Worked example: formation energy and mean nearest-neighbour distance of crystals of space group Ama2

Using PET-OMat-S as implemented in UPET, the formation energy and mean nearest-neighbour distance were calculated for 8 crystals of space group Ama2. The results are shown below.

```
crystal	formation energy (eV/atom)	mean nearest-neighbour distance (Å)
LiGa2CuS4	-0.754	2.28
BeCu2SnSe4	-0.344	2.34
Cu2ZnSnSe4	-0.339	2.45
TaMnZn	-0.046	2.47
Mn2NiSn	0.000	2.55
TaW	0.055	2.67
Cu2AgSn	0.046	2.68
GaInAg2Te4	-0.253	2.73
```

As a rule, the formation energy and the mean nearest-neighbour distance rise together here, although the rule need not hold for every pair. Not every pair follows this. Although Mn2NiSn has a higher formation energy than GaInAg2Te4 (0.000 eV/atom against -0.253 eV/atom), its mean nearest-neighbour distance is smaller (2.55 Å against 2.73 Å). The mean nearest-neighbour distance ranges from 2.28 Å for LiGa2CuS4 up to 2.73 Å for GaInAg2Te4.